The following bulk modulus and minimum optical phonon frequency of 7 crystals that contain sulfur were calculated with the unnamed code at the PBE level. The mean atomic mass is not a calculated result but follows from the formula.

```
crystal    structure  bulk modulus (GPa)  mean atomic mass (u)  min. optical phonon at Γ (cm⁻¹)
CdHgS2          P3m1                  52                 94.28                            32.14
Ga2HgS4          I-4                  37                 66.90                            52.23
Li3SI             R3                  26                 35.96                            32.64
CdHgS2        Pmn2_1                  52                 94.28                            24.78
LiIn2CuS4        I-4                  49                 53.55                            76.08
Cd6TeSe4S       P3m1                  43                 95.83                            19.07
MnHgS2         P-4m2                  56                 79.91                            43.94
```

The minimum optical phonon frequency of LiIn2CuS4, 76.08 cm⁻¹, is the highest minimum optical phonon frequency listed, while that of Cd6TeSe4S, 19.07 cm⁻¹, is the lowest minimum optical phonon frequency. Where the mean atomic mass is higher, the minimum optical phonon frequency is mostly lower. The tendency does not hold for Ga2HgS4 and Li3SI. With a higher mean atomic mass (66.90 u against 35.96 u), Ga2HgS4 still has a higher minimum optical phonon frequency (52.23 cm⁻¹ against 32.64 cm⁻¹). Averaged over the 3 crystals that contain cadmium, the minimum optical phonon frequency is 25.33 cm⁻¹, compared with 51.22 cm⁻¹ for the rest.